**Surface energy and mean nearest-neighbour distance of films with (0001) faces**

The table lists 11 films with (0001) faces with their surface energy and mean nearest-neighbour distance. All values were calculated with PET-MAD-S 1.6 in UPET.

\begin{tabular}{lrrrr}
\hline
crystal & crystal structure & film & surface energy (J/m²) & mean nearest-neighbour distance (Å) \\
\hline
Ge3N4(0001) & P6\_3/m & 7.7 Å & 2.3 & 1.7889 \\
In2O3(0001) & R-3c & 9.8 Å & 1.4 & 2.0771 \\
HfC(0001) & P6\_3/mmc & 7.0 Å & 1.8 & 2.2225 \\
Ru(0001) & hcp & 4.2 Å & 2.7 & 2.5295 \\
IrRu(0001) & P-3m1 & 8.6 Å & 2.3 & 2.6220 \\
Ti(0001) & P6/mmm & 12.1 Å & 2.2 & 2.6780 \\
ScZn3(0001) & P6\_3/mmc & 6.6 Å & 1.3 & 2.7144 \\
BaMo3Te3(0001) & P6\_3/m & 9.1 Å & 0.8 & 2.8090 \\
Au(0001) & P6\_3/mmc & 11.9 Å & 0.8 & 2.9173 \\
LaAu3(0001) & P6\_3/mmc & 7.1 Å & 1.0 & 2.9354 \\
In(0001) & R-3m & 9.8 Å & 0.3 & 3.2654 \\
\hline
\end{tabular}

Of all the crystals here, Ru(0001) has the highest surface energy: 2.7 J/m². At the other end sits In(0001), with 0.3 J/m². On the whole, a crystal with a higher surface energy has a smaller mean nearest-neighbour distance. This is a tendency, not a law. IrRu(0001) and In2O3(0001) break the pattern. With 2.3 J/m² against 1.4 J/m², IrRu(0001) has the higher surface energy. Its mean nearest-neighbour distance of 2.6220 Å is larger than the 2.0771 Å of In2O3(0001).